Defect formation energy, maximum shift of a host atom and outward shift of the neighbours for a set of point defects in crystals that contain germanium

We report the defect formation energy, maximum shift of a host atom and outward shift of the neighbours of 8 point defects in crystals that contain germanium, calculated at the SevenNet-l3i5 level with SevenNet 0.13.0.

| crystal | crystal structure | defect | defect formation energy (eV) | max. shift of a host atom (Å) | mean outward shift of neighbours (Å) |
|---|---|---|---|---|---|
| GeBi2O5 | Cmc2_1 | Bi vacancy, cell of 31 atoms | 6.5 | 0.77 | 0.4 |
| Ga4GeO8 | C2/m | O vacancy (next to 1 Ga and 2 Ge), cell of 25 atoms | 4.2 | 0.33 | −0.1 |
| Si7Ge3 | R3m | Si vacancy (site 1 of 7), cell of 29 atoms | 2.5 | 0.35 | −0.2 |
| Si6Ge9Sn | P3m1 | Si vacancy (site 5 of 6), cell of 47 atoms | 2.3 | 0.56 | −0.3 |
| Ti4PdPt3Ge4 | P-43m | Pd-on-Ge antisite, cell of 24 atoms | 1.0 | 0.14 | 0.1 |
| GeSn | wurtzite | Ge-on-Sn antisite, cell of 36 atoms | 0.1 | 0.14 | −0.1 |
| Si9Ge | R3m | Ge-on-Si antisite (site 3 of 9), cell of 30 atoms | 0.0 | 0.04 | 0.0 |
| SiGe | zinc blende | Si-on-Ge antisite, cell of 32 atoms | −0.1 | 0.04 | 0.0 |

As a general tendency, the maximum shift of a host atom is larger in crystals whose defect formation energy is higher. Compare the O vacancy in Ga4GeO8 and the Si vacancy in Si6Ge9Sn: the defect formation energy is higher for the O vacancy in Ga4GeO8 (4.2 eV against 2.3 eV), while the maximum shift of a host atom of the O vacancy in Ga4GeO8 is smaller (0.33 Å against 0.56 Å). Defect energies are for neutral defects, with atoms exchanged with the pure elements.